Crystals that contain titanium: densities of states near the Fermi level

This table holds calculated densities of states near the Fermi level of 12 crystals that contain titanium. Method: PBE, program: GPAW. Atomic positions and cells were first relaxed with PBEsol. The mean atomic mass is not a calculated result. It follows from the formula.

```
crystal     structure  mean atomic mass (u)  DOS within 0.2 eV of the Fermi level (states/eV per atom)
ZrHf2Ti2N5       Imm2                 61.40                                                       0.35
Ti3CoSi4           Pm                 39.36                                                       0.57
TiCrH            Amm2                 33.62                                                       0.77
Sr2TiNbO6        I4/m                 41.20                                                       0.21
Ti3TaSi4         Pmmm                 54.61                                                       0.57
TiAs        NiAs type                 61.39                                                       0.82
TiTaNb2Rh4       Amm2                103.28                                                       0.47
TiNbH4           R-3m                 24.13                                                       0.38
Ti2HgN2          P4mm                 64.87                                                       0.47
TiCo        CsCl type                 53.40                                                       1.01
TiFe2BiO6          R3                 46.45                                                       0.73
TiMoSi4          Amm2                 42.69                                                       0.62
```

TiCo has the highest density of states near the Fermi level in the table, 1.01 states/eV per atom, and Sr2TiNbO6 the lowest, 0.21 states/eV per atom. No clear trend links the density of states near the Fermi level to the mean atomic mass in these crystals. Averaged over the 3 crystals that contain niobium, the density of states near the Fermi level is 0.35 states/eV per atom. The remaining crystals average 0.66 states/eV per atom.

Not every crystal here is known to be makeable. Calculations of this kind cannot settle that, and some of these crystals exist only on paper.